## Crystals that contain silicon, calculated band gap, elastic constant C11 and bulk modulus

This record gives calculated band gap, elastic constant C11 and bulk modulus for 14 crystals that contain silicon. The calculations were run in VASP 6.6.1 with r2SCAN. The mean atomic mass column was taken from the formula, not from the calculations.

| crystal | structure | band gap (eV) | mean atomic mass (u) | C11 (GPa) | bulk modulus (GPa) |
|---|---|---|---|---|---|
| RuSi | CsCl type | 0.000 | 65 | 549.2 | 285.4 |
| Co3IrSi4 | R3 | 0.000 | 60 | 388.1 | 249.9 |
| CoSi | P2_13 | 0.000 | 44 | 420.1 | 247.4 |
| GeSiO3 | cubic perovskite | 2.828 | 30 | 356.2 | 245.5 |
| Co3NiSi4 | R3 | 0.000 | 43 | 408.4 | 239.0 |
| TaSi2 | P6_422 | 0.000 | 79 | 382.3 | 196.2 |
| TaNbSi2 | P4/mmm | 0.000 | 83 | 257.1 | 162.4 |
| Si5C | P3m1 | 0.000 | 25 | 189.7 | 108.9 |
| SiGe | rock salt | 0.000 | 50 | 184.3 | 90.5 |
| ZrSiSe4 | I4_1/amd | 1.096 | 73 | 115.1 | 71.3 |
| Ga2CdSiAs4 | I-42m | 0.779 | 72 | 108.8 | 69.9 |
| Cu2HgSiSe4 | I-42m | 0.226 | 84 | 90.8 | 67.1 |
| BaSiF6 | R-3m | 8.778 | 35 | 115.4 | 64.5 |
| Mg4SiGe | P4/mmm | 0.320 | 33 | 125.2 | 57.8 |

Crystals with a higher elastic constant C11 generally had a higher bulk modulus as well. The trend did not hold for Mg4SiGe compared with Ga2CdSiAs4. Although Mg4SiGe had the higher elastic constant C11 (125.2 GPa versus 108.8 GPa), its bulk modulus (57.8 GPa) was lower than that of Ga2CdSiAs4 (69.9 GPa).